Computed mean nearest-neighbour distance and density for a set of crystals of space group C2/m

Below we give the mean nearest-neighbour distance and density for 15 crystals of space group C2/m, as calculated with PET-MAD-S 1.6 in UPET. The mean atomic mass column reflects the composition only and is not a result of the calculations.

```
crystal     mean nearest-neighbour distance (Å)  density (g/cm³)  mean atomic mass (u)
NiCuPd2Sn4                               2.6068              8.9                   101
Pt3Ge                                    2.4660             17.6                   164
Cd3SeS2                                  2.7125              6.3                    80
In2Si2O7                                 1.7160              5.0                    36
AgAu4                                    2.9095             16.8                   179
Na2CO3                                   1.6619              2.6                    18
Ni3S4                                    2.2733              5.0                    43
Sn2TeSe                                  3.0697              6.2                   111
Al3Ga2                                   2.8133              4.5                    44
SrTl2PbI6                                3.2975              5.7                   146
Li2AlGaO4                                1.9709              4.3                    22
Si                                       2.3436              2.2                    28
Na6ZnSn2                                 2.9459              2.9                    49
Ge5Pb                                    2.5191              6.1                    95
HfTiPt2S8                                2.4274              5.8                    73
```

The largest mean nearest-neighbour distance belongs to SrTl2PbI6 (3.2975 Å) and the smallest mean nearest-neighbour distance to Na2CO3 (1.6619 Å). A higher mean atomic mass mostly goes with a larger mean nearest-neighbour distance in this set. Compared with Na6ZnSn2, Pt3Ge has a higher mean atomic mass (164 u against 49 u), yet a smaller mean nearest-neighbour distance (2.4660 Å against 2.9459 Å), contrary to the trend. The trend also fails for Ge5Pb relative to Al3Ga2. For Ge5Pb we obtain a mean atomic mass of 95 u and a mean nearest-neighbour distance of 2.5191 Å, and for Al3Ga2 the values are 44 u and 2.8133 Å. Thus Ge5Pb has the higher mean atomic mass but the smaller mean nearest-neighbour distance.